### Longitudinal speed of sound, bulk modulus, Young's modulus and Poisson's ratio for a set of crystals of three elements

The following table gathers 11 crystals of three elements, together with their longitudinal speed of sound, bulk modulus, Young's modulus and Poisson's ratio as calculated at the PBEsol+D3(BJ) level in GPAW.

```
crystal         structure  longitudinal speed of sound (km/s)  bulk modulus (GPa)  Young's modulus (GPa)  Poisson's ratio
MgZnSe2             P-6m2                                 4.3                62.1                     45            0.378
NaCdF3   cubic perovskite                                 4.8                67.5                     51            0.375
GaInSe2            P4/mmm                                 3.9                70.3                     65            0.346
Sr4TeS3             Pm-3m                                 4.7                51.3                     80            0.240
Zn4SeS3             P-43m                                 5.2                80.9                     87            0.321
Al2AsP             Pmn2_1                                 6.7                83.8                    109            0.283
Al3AsP2              P3m1                                 7.0                86.0                    111            0.284
GaBP2                 R3m                                 7.6               115.7                    192            0.224
GaBP2                P3m1                                 7.6               116.0                    193            0.223
GaAl3N4             P-43m                                 9.4               208.2                    285            0.272
B12AsP                R3m                                11.9               203.8                    424            0.154
```

The Young's modulus is highest for B12AsP, at 424 GPa, and lowest for MgZnSe2, at 45 GPa. If you plot the longitudinal speed of sound against the Young's modulus, most points follow a rising trend, so a higher Young's modulus usually means a higher longitudinal speed of sound. Not every pair follows the trend. Compare GaInSe2 and MgZnSe2: the Young's modulus is 65 GPa for GaInSe2 and 45 GPa for MgZnSe2, while the longitudinal speed of sound is 3.9 km/s and 4.3 km/s, so here the longitudinal speed of sound is lower for the crystal whose Young's modulus is higher. Grouping the crystals gives the following means for the Young's modulus: 270 GPa for the 3 that contain boron, and 104 GPa for the remainder.